**Calculated maximum atomic spin moment, change in volume per atom and maximum gap near the Fermi level of gallium-doped crystals**

The table lists the maximum atomic spin moment, change in volume per atom and maximum gap near the Fermi level of 9 gallium-doped crystals, calculated with PBE in VASP.

```
crystal,crystal structure,defect,max. spin moment of an atom (μB),change in volume (%),max. gap near the Fermi level (eV)
CaSnB2O6,R-3,"Ga-doped, cell of 40 atoms",0.1,-1.11,3.66
HfTiGe2O8,I-4m2,"Ga-doped, cell of 24 atoms",0.1,0.87,2.81
MgSiO3,R32,"Ga-doped, cell of 40 atoms",0.1,2.20,4.51
HfGeO4,P6_3mc,"Ga-doped, cell of 36 atoms",0.1,1.28,4.30
SiO2,R32,"Ga-doped, cell of 27 atoms",0.2,3.54,4.96
TiSnO4,I-4m2,"Ga-doped, cell of 30 atoms",0.2,-1.42,2.25
LiC,Immm,"Ga-doped, cell of 32 atoms",0.3,4.71,0.93
ZrMnO3,R3c,"Ga-doped, cell of 40 atoms",4.3,-0.46,1.50
HfMnO3,R3c,"Ga-doped, cell of 40 atoms",4.4,0.51,0.81
```

The largest maximum gap near the Fermi level here belongs to Ga-doped SiO2 (4.96 eV), and the smallest to Ga-doped HfMnO3 (0.81 eV). There is a broad tendency for the maximum atomic spin moment to fall as the maximum gap near the Fermi level rises, with some exceptions. Ga-doped SiO2 and Ga-doped CaSnB2O6 run against this trend. The maximum gap near the Fermi level of Ga-doped SiO2 is larger (4.96 eV versus 3.66 eV), while its maximum atomic spin moment is larger (0.2 μB versus 0.1 μB).